# Crystals with the cubic perovskite structure that contain oxygen, calculated lattice parameter a and density

Listed: 12 crystals with the cubic perovskite structure that contain oxygen, with their lattice parameter a and density from MACE-MPA-0 calculations in MACE 0.3.16. The mean atomic mass follows directly from the formula and was not calculated.

```
crystal,a (Å),density (g/cm³),mean atomic mass (u)
SnSiO3,3.73,6.22,38.96
NdNiO3,3.84,7.36,50.19
CaVO3,3.86,4.02,27.80
LaCoO3,3.88,6.98,49.17
CaRuO3,3.94,5.15,37.83
LaFeO3,3.95,6.53,48.55
NdRuO3,3.97,7.80,58.66
SrRuO3,3.98,6.23,47.34
RuPbO3,4.00,9.21,71.25
TaAgO3,4.01,8.69,67.36
BaRuO3,4.06,7.09,57.28
ScPbO3,4.14,7.04,60.03
```

Of all entries, ScPbO3 has the largest lattice parameter a and SnSiO3 the smallest: 4.14 Å and 3.73 Å. In most cases, the crystal with the higher mean atomic mass also has the larger lattice parameter a.

An exception: the mean atomic mass of NdNiO3 is higher than that of CaRuO3 (50.19 u against 37.83 u), but its lattice parameter a is smaller (3.84 Å against 3.94 Å). A further counterexample is SnSiO3 compared with CaVO3. Its mean atomic mass is higher (38.96 u against 27.80 u), and its lattice parameter a is nevertheless smaller (3.73 Å against 3.86 Å). Down the group, the lattice parameter a rises throughout: CaRuO3 3.94 Å, SrRuO3 3.98 Å, BaRuO3 4.06 Å.